## Crystals of space group Cmcm: maximum zone-centre phonon frequency without LO shift, transverse speed of sound and longitudinal speed of sound

The table lists 10 crystals of space group Cmcm with their maximum zone-centre phonon frequency without LO shift, transverse speed of sound and longitudinal speed of sound. All values were calculated with PET-OMat-S in UPET.

```
crystal     max. phonon at Γ, no LO shift (cm⁻¹)  transverse speed of sound (km/s)  longitudinal speed of sound (km/s)
Na9Pb4                                       166                               1.3                               2.390
CuAgAu2Sn2                                   172                               1.3                               3.167
FePd6Pt                                      211                               2.1                               4.070
K2PdAs2                                      275                               1.7                               2.939
Fe2CoNi                                      286                               2.7                               5.589
Ti3Co2Si3                                    473                               4.1                               7.314
NbV2C                                        533                               4.4                               7.767
ScZr3N                                       542                               3.0                               5.429
MgCdCuO3                                     591                               2.5                               5.329
Li2FeO4                                      845                               2.8                               5.272
```

- Li2FeO4 has the highest maximum zone-centre phonon frequency without LO shift in the table, at 845 cm⁻¹. Na9Pb4 has the lowest maximum zone-centre phonon frequency without LO shift, at 166 cm⁻¹.
- Crystals with a higher transverse speed of sound tend to have a higher maximum zone-centre phonon frequency without LO shift as well. The rule is not strict.
- Compare Ti3Co2Si3 and MgCdCuO3. Ti3Co2Si3 has the higher transverse speed of sound, 4.1 km/s against 2.5 km/s. But its maximum zone-centre phonon frequency without LO shift, 473 cm⁻¹, is lower than the 591 cm⁻¹ of MgCdCuO3.